# Table of densities of states near the Fermi level: crystals of space group I4_1/amd

This table holds calculated densities of states near the Fermi level for 13 crystals of space group I4_1/amd. The method was PBE, and the program was FLEUR MaX-R8.1. Relaxation of the structures was done earlier, with PBEsol. Unlike the other columns, mean atomic mass is taken from the formula, not calculated.

```
crystal,DOS within 0.2 eV of the Fermi level (states/eV per atom),mean atomic mass (u)
CaSi2,0.26,32.08
V2N,0.88,38.63
TiNbC2,0.29,41.20
RhO2,0.75,44.97
MoB,0.34,53.38
FeNi,0.99,57.27
FeCo,1.13,57.39
LaSi2,0.51,65.03
Mo2N,0.68,68.64
Sn2N,0.41,83.81
WB,0.31,97.33
Sn,0.47,118.71
Hg2Ge,0.45,157.94
```

Density of states near the Fermi level and mean atomic mass show no clear relation in this table. Density of states near the Fermi level ranges from 0.26 states/eV per atom for CaSi2 to 1.13 states/eV per atom for FeCo.